Young's modulus, electron mean free path at 300 K and product of resistivity and mean free path across a set of crystals that contain ruthenium

The table below lists the Young's modulus, electron mean free path at 300 K and product of resistivity and mean free path of 8 crystals that contain ruthenium, which I calculated with PBEsol in the unnamed plane-wave code.

```
crystal            Young's modulus (GPa)  electron mean free path at 300 K (nm)  resistivity × mean free path (×10⁻¹⁶ Ω m²)
AgIrRuMo (P3m1)                    251.3                                      6                                       7.643
Al3PtRu2 (P4/mmm)                  270.2                                     16                                      11.120
Al3NiIrRu (P4mm)                   300.1                                     24                                      15.083
Ti3AlRu2 (P4/mmm)                  208.7                                      5                                      17.857
NiRu2 (P-62m)                      359.3                                      3                                       7.093
TiNbPtRu (P4mm)                    215.8                                     11                                      18.343
Ru3WSi2 (P4/mmm)                   365.9                                     11                                      11.011
NiRu (P4/mmm)                      346.8                                      5                                       4.335
```

- The lowest Young's modulus belonged to Ti3AlRu2 (208.7 GPa) and the highest Young's modulus to Ru3WSi2 (365.9 GPa).
- Crystals with a higher Young's modulus mostly had a smaller product of resistivity and mean free path.
- This did not hold for Al3NiIrRu compared with AgIrRuMo. With a higher Young's modulus of 300.1 GPa against 251.3 GPa, Al3NiIrRu still had a larger product of resistivity and mean free path, 15.083 ×10⁻¹⁶ Ω m² against 7.643 ×10⁻¹⁶ Ω m².
- Taking only the 3 crystals that contain nickel, I got a mean Young's modulus of 335.4 GPa. The others gave a mean of 262.4 GPa.